The entries of the following table give the Fermi velocity and density of states near the Fermi level of 16 crystals of space group R-3m, as computed with LDA in CP2K. Before these calculations, the structures were relaxed with a different method, PBEsol. Unlike the other columns, the mean atomic mass does not come from the calculations. It is fixed by the formula of each crystal.

```
crystal  mean Fermi velocity (×10⁵ m/s)  mean atomic mass (u)  DOS within 0.2 eV of the Fermi level (states/eV per atom)
CdPb                              11.80                   160                                                        0.4
CdPbTe2                            5.24                   144                                                        0.2
AgSbTe2                            7.50                   121                                                        0.3
AgInTe2                            6.56                   119                                                        0.5
VAgTe2                             1.68                   104                                                        0.9
ZnCrTe2                            4.43                    93                                                        0.4
InCu                              11.10                    89                                                        0.4
ZrCu                               4.03                    77                                                        1.0
FeCuSe2                            3.88                    69                                                        0.7
Mo2N                               4.18                    69                                                        0.6
FeCo                               3.00                    57                                                        1.1
Zr2CN                              8.29                    52                                                        0.3
Cu2PF                              5.90                    44                                                        0.3
TiCrC2                             2.86                    31                                                        0.5
Ti2CN                              6.12                    30                                                        0.3
NaNiO2                             1.40                    28                                                        0.6
```

Among all entries, the highest Fermi velocity is found for CdPb and the lowest Fermi velocity for NaNiO2, with values of 11.80 ×10⁵ m/s and 1.40 ×10⁵ m/s respectively. The Fermi velocity and the density of states near the Fermi level broadly move in opposite directions. Where the Fermi velocity is higher, the density of states near the Fermi level is usually lower. The trend does not hold for every pair. For CdPb the Fermi velocity is 11.80 ×10⁵ m/s, higher than the 5.24 ×10⁵ m/s of CdPbTe2, but the density of states near the Fermi level of CdPb is 0.4 states/eV per atom, which is higher than the 0.2 states/eV per atom found for CdPbTe2.